This table holds volume per atom and refractive index at 589 nm for 11 crystals of four elements. The values come from r2SCAN calculations run in VASP. The mean atomic mass is fixed by the chemical formula rather than computed.

| crystal | mean atomic mass (u) | volume per atom (Å³) | refractive index at 589 nm |
|---|---|---|---|
| Lu2YAlN (P4/mmm) | 96.0 | 20.40 | 3.71 |
| GaInSbAs (Pmm2) | 95.3 | 28.69 | 3.87 |
| CdCu2SnSe4 (I-42m) | 84.3 | 24.58 | 2.65 |
| Ag4TeSe2S3 (C2/m) | 81.3 | 20.34 | 2.89 |
| NbSnPb2O6 (P4/mmm) | 72.2 | 13.63 | 1.88 |
| Ba2HfTiO6 (P4/mmm) | 59.7 | 13.64 | 2.38 |
| Mg5HgSe2S4 (P3m1) | 50.7 | 24.32 | 2.24 |
| Zn3Be2TeS4 (R3m) | 47.0 | 19.14 | 2.55 |
| CuBSeS (P-4) | 46.3 | 15.44 | 3.22 |
| Li8AlGa3Rh4 (P-43m) | 44.0 | 13.12 | 1.66 |
| LaYAl2O6 (P4/mmm) | 37.8 | 10.41 | 2.11 |

Of all entries, GaInSbAs has the highest refractive index at 589 nm (3.87) and Li8AlGa3Rh4 the lowest refractive index at 589 nm (1.66). Crystals with a larger volume per atom mostly have a higher refractive index at 589 nm as well. Mg5HgSe2S4 and CuBSeS go against this. The volume per atom is 24.32 Å³ for Mg5HgSe2S4 and 15.44 Å³ for CuBSeS, while the refractive index at 589 nm is 2.24 for Mg5HgSe2S4 and 3.22 for CuBSeS, so Mg5HgSe2S4 has the lower refractive index at 589 nm despite its larger volume per atom. Of the crystals in the table, 3 contain oxygen. Their mean refractive index at 589 nm is 2.12, and that of the others is 2.85.